# Table of elastic constant C12, elastic constant C44, lattice parameter a and elastic constant C33 for crystals of space group P6_422 that contain silicon

Listed below are 6 crystals of space group P6_422 that contain silicon with their elastic constant C12, elastic constant C44, lattice parameter a and elastic constant C33, all calculated in UPET with PET-OMat-S.

| crystal | C12 (GPa) | C44 (GPa) | a (Å) | C33 (GPa) |
|---|---|---|---|---|
| HfSi2 | 68.34 | 62.9 | 4.98 | 275 |
| NbSi2 | 72.82 | 117.0 | 4.82 | 388 |
| WSi2 | 84.41 | 121.9 | 4.62 | 369 |
| CrSi2 | 79.33 | 134.7 | 4.41 | 353 |
| TaSi2 | 69.24 | 120.5 | 4.81 | 411 |
| VSi2 | 56.38 | 120.7 | 4.58 | 406 |

As a rule, the lattice parameter a is smaller where the elastic constant C44 is higher, with some exceptions. WSi2 runs against this: its elastic constant C44 is higher than that of VSi2 (121.9 GPa against 120.7 GPa), yet its lattice parameter a is larger (4.62 Å against 4.58 Å). With one element replaced by the next in its group, the lattice parameter a goes up at some steps and down at others: VSi2 4.58 Å, NbSi2 4.82 Å, TaSi2 4.81 Å.